This page gives calculated density of states near the Fermi level and maximum atomic spin moment for 11 point defects in crystals that contain iron. The calculations were done in VASP at the PBEsol level.

\begin{tabular}{lrrrr}
\hline
crystal & crystal structure & defect & DOS within 0.4 eV of the Fermi level (states/eV per atom) & max. spin moment of an atom (μB) \\
\hline
Mn3Fe5 & Im-3m & Fe vacancy (next to 2 Fe and 6 Mn), cell of 31 atoms & 1.37 & 2.139 \\
Fe3Pt & Cu3Au type & 8.33\% Mn & 1.24 & 2.910 \\
FeNi6Pt & P4/mmm & 4.17\% Au & 1.19 & 2.811 \\
YHfFe4 & F-43m & Hf vacancy, cell of 23 atoms & 1.03 & 1.816 \\
FeNi & Fmmm & Ni-on-Fe antisite (next to 6 Fe and 6 Ni), cell of 32 atoms & 0.99 & 2.610 \\
Fe3Ge & Cu3Au type & 12.5\% As & 0.94 & 2.099 \\
Fe3Pd3Pt2 & P-4m2 & 25\% Zn & 0.88 & 2.961 \\
FeN & I-4m2 & 12.5\% Se, +2.4\% biaxial strain in the (001) plane & 0.78 & 0.785 \\
CaFe2As2 & I4/mmm & Ca-on-Fe antisite, cell of 25 atoms & 0.73 & 0.671 \\
Fe3CoB4 & Amm2 & Mn-doped, cell of 24 atoms & 0.71 & 1.781 \\
BaFeO3 & P6\_3/mmc & S-doped, cell of 30 atoms & 0.29 & 3.483 \\
\hline
\end{tabular}

The highest density of states near the Fermi level in the table belongs to the Fe vacancy in Mn3Fe5 (1.37 states/eV per atom), the lowest density of states near the Fermi level to S-doped BaFeO3 (0.29 states/eV per atom). The maximum atomic spin moment and the density of states near the Fermi level show no obvious trend against each other in this set.